This entry records maximum gap near the Fermi level, maximum atomic spin moment and outward shift of the neighbours of 8 point defects in crystals that contain zinc. The values were calculated with PBE, using VASP 6.6.1.

```
crystal     crystal structure                                      defect  max. gap near the Fermi level (eV)  max. spin moment of an atom (μB)  mean outward shift of neighbours (Å)
Mg3ZnO4                  R-3m  Mg vacancy (site 2 of 2), cell of 31 atoms                                3.09                              0.20                                 0.113
MgZn3O4                   R3m  Zn vacancy (site 3 of 3), cell of 31 atoms                                1.13                              0.34                                 0.174
Mg3Zn2CdO6               P3m1  Mg vacancy (site 2 of 3), cell of 35 atoms                                0.99                              0.36                                 0.263
MgZn2O3                Cmc2_1                Mg vacancy, cell of 23 atoms                                1.51                              0.34                                 0.223
Mg5Zn2O7                 C2/m  Mg vacancy (site 3 of 3), cell of 41 atoms                                3.01                              0.18                                 0.164
ZnSiO3                    R32                Zn vacancy, cell of 39 atoms                                3.00                              0.19                                 0.061
ZnIn2O4                spinel         Zn-on-In antisite, cell of 28 atoms                                0.90                              0.11                                −0.052
Mg2ZnCdO4                  Cm  Zn vacancy (site 1 of 2), cell of 31 atoms                                1.08                              0.42                                 0.230
```

Sorting by outward shift of the neighbours gave no clear order in maximum gap near the Fermi level. In maximum gap near the Fermi level, the table spanned 0.90 eV (the Zn-on-In antisite in ZnIn2O4) to 3.09 eV (the Mg vacancy in Mg3ZnO4).